Distance to the site's neighbours and density of states near the Fermi level for a set of point defects in crystals that contain niobium

The table lists distance to the site's neighbours and density of states near the Fermi level for 10 point defects in crystals that contain niobium. All values were calculated with PBE in VASP 6.6.1.

```
crystal     crystal structure                                           defect  mean distance to neighbours (Å)  DOS within 0.4 eV of the Fermi level (states/eV per atom)
TiNb3Mo2C3               P3m1                                          16.7% N                            2.134                                                       0.55
Sc2Nb2BC                   Cm                                           25% Hf                            2.321                                                       0.55
NbSb2                    C2/m                                          8.33% W                            2.926                                                       0.28
Nb2C                CdI2 type                                            25% S                            2.339                                                       0.53
TaNbCo6                P4/mmm                       Ti-doped, cell of 32 atoms                            2.548                                                       1.13
Ta3Nb2C5               I4/mmm                                            10% B                            2.262                                                       0.33
Nb3VC2N2                P-6m2                                         8.33% Bi                            2.277                                                       0.51
Nb                        bcc                       Mo-doped, cell of 32 atoms                            2.816                                                       1.35
Nb2W3Mo2                 Fmm2                                           25% Ta                            2.784                                                       0.60
Nb3B4                    Immm  16.7% Cr, −2% biaxial strain in the (001) plane                            2.413                                                       0.36
```

The largest distance to the site's neighbours is found for NbSb2 with 8.33% W (2.926 Å), the smallest for TiNb3Mo2C3 with 16.7% N (2.134 Å). The distance to the site's neighbours and the density of states near the Fermi level appear unrelated here. Averaged over the 5 crystals that contain carbon, the distance to the site's neighbours is 2.267 Å. Over the remaining crystals it is 2.697 Å.